## Calculated mean nearest-neighbour distance, density, lattice parameter c and formation energy for crystals of space group Pmc2_1 that contain nitrogen

Below are 6 crystals of space group Pmc2_1 that contain nitrogen. Their mean nearest-neighbour distance, density, lattice parameter c and formation energy come from calculations with SevenNet-l3i5, run in SevenNet.

| crystal | mean nearest-neighbour distance (Å) | density (g/cm³) | c (Å) | formation energy (eV/atom) |
|---|---|---|---|---|
| AlGaPN | 2.04 | 3.866 | 5.72 | -0.54 |
| ScGaN2 | 2.00 | 4.492 | 5.30 | -1.05 |
| GaAlN2 | 1.92 | 4.635 | 5.14 | -0.98 |
| YGaN2 | 2.05 | 5.208 | 5.39 | -0.92 |
| GaInN2 | 2.02 | 6.404 | 5.52 | -0.20 |
| WMoN2 | 2.18 | 12.337 | 5.75 | -0.34 |

For the lattice parameter c, the two ends of the range are WMoN2 and GaAlN2. WMoN2 sits at the top with 5.75 Å, and GaAlN2 sits at the bottom with 5.14 Å. The lattice parameter c and the mean nearest-neighbour distance tend to move together. A crystal with a larger lattice parameter c usually has a larger mean nearest-neighbour distance as well. Not every pair fits. Compare AlGaPN (lattice parameter c 5.72 Å, mean nearest-neighbour distance 2.04 Å) with YGaN2 (lattice parameter c 5.39 Å, mean nearest-neighbour distance 2.05 Å). The lattice parameter c is larger for AlGaPN, and yet the mean nearest-neighbour distance is smaller.